**Effective hole mass and minimum direct gap of single layers**

Calculations with PBE+D3 in CP2K give the effective hole mass and minimum direct gap of the 10 single layers listed in the table below. The geometry of each crystal comes from an earlier relaxation with PBE+D3(BJ), which is a different method from the one used here.

| crystal | hole mass (mₑ) | minimum direct gap (eV) |
|---|---|---|
| CaBiS2F | 0.082 | 0.722 |
| BiSb3Te6 | 0.246 | 0.961 |
| SnS2 | 0.462 | 1.848 |
| GeP | 0.557 | 1.827 |
| Sb2Se3 | 0.598 | 0.851 |
| GaAgBr4 | 0.917 | 1.434 |
| SiS2 | 1.461 | 3.459 |
| GaSe | 2.989 | 2.109 |
| In2SeS | 3.958 | 1.832 |
| Hg2GeO4 | 6.127 | 2.667 |

On the whole, the minimum direct gap is larger where the effective hole mass is larger. This is a tendency, not a strict law. Compare GaAgBr4 with SnS2. The effective hole mass is 0.917 mₑ for GaAgBr4 and 0.462 mₑ for SnS2, so that of GaAgBr4 is larger. Even so, the minimum direct gap of GaAgBr4, 1.434 eV, is smaller than that of SnS2, 1.848 eV. The comparison of In2SeS with SiS2 likewise runs against the trend. The effective hole mass of In2SeS is larger (3.958 mₑ versus 1.461 mₑ), but its minimum direct gap of 1.832 eV is smaller than the 3.459 eV of SiS2.